**Results for crystals that contain chlorine: minimum direct gap, density and volume per atom**

Each of the 11 crystals that contain chlorine in the table was calculated with WC in Quantum ESPRESSO, and the rows give the resulting minimum direct gap, density and volume per atom.

```
crystal     structure  minimum direct gap (eV)  density (g/cm³)  volume per atom (Å³)
NaLiCl2        P4/mmm                    5.373            2.116                  19.8
KCl         rock salt                    5.150            2.013                  30.8
CsCl        rock salt                    5.049            3.383                  41.3
Cs2LaAgCl6      Fm-3m                    3.803            3.780                  31.9
Rb2LaAgCl6      Fm-3m                    3.796            3.320                  31.5
K2LaAgCl6       Fm-3m                    3.792            2.853                  31.3
La2Br3Cl3         P-6                    3.641            4.636                  27.9
LaAgNCl           R3m                    2.251            6.212                  19.8
NaAgBrCl          R3m                    2.172            4.467                  22.9
BaSrNCl           R3m                    1.459            4.633                  24.6
In4I2BrCl          Cm                    0.887            5.372                  32.0
```

- The density and the minimum direct gap move mostly in opposite directions: a higher density usually goes with a smaller minimum direct gap.
- The density of CsCl is higher than that of K2LaAgCl6, 3.383 g/cm³ compared with 2.853 g/cm³, and still its minimum direct gap is larger: 5.049 eV for CsCl, 3.792 eV for K2LaAgCl6.
- The tendency is broken by La2Br3Cl3 and NaAgBrCl as well. Here the higher density belongs to La2Br3Cl3, 4.636 g/cm³ as opposed to 4.467 g/cm³, whereas the minimum direct gap is larger for La2Br3Cl3 (3.641 eV) than for NaAgBrCl (2.172 eV).